On the electron affinity and mean nearest-neighbour distance of films that contain nitrogen

Calculations with PBE in SIESTA were made for 10 films that contain nitrogen, and the electron affinity and mean nearest-neighbour distance obtained from them are listed below.

```
crystal         crystal structure                    film  electron affinity (eV)  mean nearest-neighbour distance (Å)
GaInAsN(11-20)               P3m1                   3.8 Å                    3.52                                2.075
BN(110)               zinc blende                   3.8 Å                    5.79                                1.498
Ga2PN(11-20)                  R3m                   7.1 Å                    4.23                                2.049
InN(110)              zinc blende                   3.5 Å                    4.10                                2.099
Ga2AsN(11-20)                P3m1                   7.3 Å                    4.32                                2.072
GaInN2(11-20)                   –  7 Å, Ga at the surface                    4.80                                1.965
InAlN2(100)                Pna2_1                   8.6 Å                    4.27                                1.917
AlGaAsN(11-20)               P3m1                   7.2 Å                    4.47                                2.029
ScInN2(010)                  Pmmn                   6.9 Å                    2.88                                2.262
ScN(001)                rock salt                   4.5 Å                    2.60                                2.140
```

The electron affinity and the mean nearest-neighbour distance largely ran against each other: a larger electron affinity usually came with a smaller mean nearest-neighbour distance. An exception was found in AlGaAsN(11-20) and InAlN2(100). Although the electron affinity was larger for AlGaAsN(11-20) (4.47 eV) than for InAlN2(100) (4.27 eV), the mean nearest-neighbour distance of AlGaAsN(11-20) was larger: 2.029 Å against 1.917 Å. The largest electron affinity in the table was that of BN(110), 5.79 eV, and the smallest was that of ScN(001), 2.60 eV.